Consider the following 18 crystals of space group C2/m that contain nitrogen. Their density, volume per atom and formation energy were calculated using SIESTA at the LDA level, and the results are given in the table. Unlike the other columns, the mean atomic mass needs no calculation beyond the formula itself. It should be borne in mind that such calculations cannot tell us whether every one of these crystals can be made. Some exist only on paper.

```
crystal      density (g/cm³)  mean atomic mass (u)  volume per atom (Å³)  formation energy (eV/atom)
ZrSi3Ge2N8             5.279                 30.91                  9.72                     −1.0786
YSc2AlN4               4.879                 32.73                 11.14                     −2.1622
Zr5TiN6                7.218                 49.00                 11.27                     −2.4126
Hf3CN2                13.909                 95.92                 11.45                     −2.0196
B3SbN2                 4.545                 30.37                 11.09                     −0.6036
Ti5Nb2N7               6.506                 37.37                  9.54                     −2.1962
ZrHf3N4               12.571                 85.34                 11.27                     −2.4221
Zr5NbN6                7.664                 52.76                 11.43                     −2.3083
YScAl2N4               4.889                 30.48                 10.35                     −1.9749
ScB3N4                 3.301                 16.68                  8.39                     −1.5489
B3AsN2                 3.886                 22.56                  9.64                     −0.7802
YSc2InN4               6.008                 43.71                 12.08                     −1.8784
Li2N3                  2.183                 11.18                  8.50                     −0.2639
ScInN2                 6.667                 46.95                 11.69                     −1.3384
ZrRuN2                 8.904                 55.08                 10.27                     −1.3601
YSc3In2P2N4            5.421                 47.62                 14.59                     −1.2396
YSc2GaN4               5.541                 38.07                 11.41                     −1.9009
Nb4SiCN2               7.027                 54.97                 12.99                     −0.9737
```

At one end of the range of volumes per atom stands YSc3In2P2N4, with 14.59 Å³. At the other end is ScB3N4, with 8.39 Å³. The mean atomic mass and the volume per atom broadly rise together: the crystals with a higher mean atomic mass are, for the most part, those with a larger volume per atom.

Compare ZrRuN2 with YSc2InN4. The mean atomic mass of ZrRuN2 is higher (55.08 u against 43.71 u), while its volume per atom is smaller (10.27 Å³ against 12.08 Å³). A further case runs against the trend. For ZrHf3N4 the mean atomic mass is 85.34 u and for YSc3In2P2N4 it is 47.62 u, so ZrHf3N4 has the higher mean atomic mass. Even so, the volume per atom of ZrHf3N4, 11.27 Å³, is smaller than the 14.59 Å³ of YSc3In2P2N4. The 3 crystals that contain indium have a mean volume per atom of 12.79 Å³, while the others average 10.56 Å³.